Calculated minimum optical phonon frequency and minimum direct gap of crystals that contain aluminium

For 11 crystals that contain aluminium, the minimum optical phonon frequency and minimum direct gap are given in the following table. The values were obtained from calculations with PBE in GPAW.

```
crystal,structure,min. optical phonon at Γ (cm⁻¹),minimum direct gap (eV)
AlBSbAs,P3m1,71.5,0.818
GaAl3As4,P-4m2,72.0,1.255
YAlO3,P3m1,127.4,2.891
ScAlN2,P4/mmm,169.8,0.751
AlBP2,P-4m2,190.2,0.772
AlP,wurtzite,105.0,2.343
Al4AsP3,Amm2,86.5,1.474
NbAlC2,P6_3mc,86.0,1.183
ZnAl2Se4,spinel,85.8,1.443
AlCuTe2,I-42d,57.3,1.028
AlIn4P5,I-4,75.8,0.919
```

Of all crystals in the table, YAlO3 has the largest minimum direct gap, 2.891 eV, while ScAlN2 has the smallest minimum direct gap, 0.751 eV. If the minimum optical phonon frequency and the minimum direct gap of the crystals are compared, no clear pattern is found.